**Calculated band gaps of crystals that contain lithium**

For 9 crystals that contain lithium, the table gives the band gaps obtained from GLLB-SC calculations in GPAW. Before these calculations, all structures were relaxed with PBE. From the formula alone follows the mean atomic mass, which is therefore not a calculated quantity.

```
crystal	mean atomic mass (u)	band gap (eV)
Li3P (P6/mmm)	12.95	2.5
LiAgGeS3 (P2_1)	47.27	2.9
Li2ZrN2 (P-3m1)	26.62	3.4
SrLi2Nb2O7 (Cmcm)	33.28	4.0
Li16Sb2N8O (R-3)	17.87	4.3
KLi2PS4 (I-42m)	26.52	4.4
Li3PS4 (I-42m)	22.50	4.9
LiZnF3 (Cmcm)	25.86	8.0
LiAsF6 (R-3)	24.48	8.6
```

Across this set, the band gap does not follow the mean atomic mass in any clear way. Among these crystals, LiAsF6 has the largest band gap, at 8.6 eV, while Li3P has the smallest, at 2.5 eV.